The table lists the maximum gap near the Fermi level and maximum atomic spin moment of 15 point defects in crystals that contain oxygen. All values were calculated with HSE06@PBE in GPAW 26.7.0. Structure relaxation was done separately, with PBEsol.

| crystal | crystal structure | defect | max. gap near the Fermi level (eV) | max. spin moment of an atom (μB) |
|---|---|---|---|---|
| HfO2 | P2_1/c | 12.5% F | 4.543 | 0.2 |
| YClO | P4/nmm | Se-doped, −1.5% biaxial strain in the (001) plane, cell of 24 atoms | 4.075 | 0.3 |
| HfSiO4 | F-43m | Bi-doped, cell of 24 atoms | 3.945 | 0.1 |
| SiGeO4 | C222_1 | Bi-doped, cell of 24 atoms | 3.531 | 0.2 |
| ZrO2 | P4_2/nmc | Zr vacancy, −1.2% biaxial strain in the (001) plane, cell of 23 atoms | 3.422 | 0.4 |
| SiO2 | Pna2_1 | 12.5% Sb | 3.404 | 0.2 |
| LaB2ClO4 | P-1 | Ge-doped, cell of 32 atoms | 3.259 | 0.2 |
| SrAl4O7 | C2/c | Al vacancy (site 2 of 2), cell of 23 atoms | 3.192 | 0.4 |
| Si3GeO8 | P-4 | Si vacancy (site 2 of 2), cell of 23 atoms | 2.958 | 0.5 |
| YNbO4 | P2/c | Y vacancy, cell of 23 atoms | 2.886 | 0.3 |
| Al2SiO5 | Pnma | Sn-doped, cell of 32 atoms | 2.829 | 0.2 |
| Mg2SiO4 | P-3m1 | 12.5% N | 2.699 | 0.3 |
| SnO2 | rutile | N-doped, +2% biaxial strain in the (001) plane, cell of 24 atoms | 2.657 | 0.3 |
| CsAgO | I4/mmm | 25% Pb | 1.817 | 0.1 |
| MgZnO2 | C2/m | Ag-doped, cell of 36 atoms | 1.726 | 0.4 |

The largest maximum gap near the Fermi level in the table belongs to HfO2 with 12.5% F, at 4.543 eV. The smallest belongs to Ag-doped MgZnO2, at 1.726 eV. Sort the crystals by maximum gap near the Fermi level. The maximum atomic spin moment then follows no clear trend.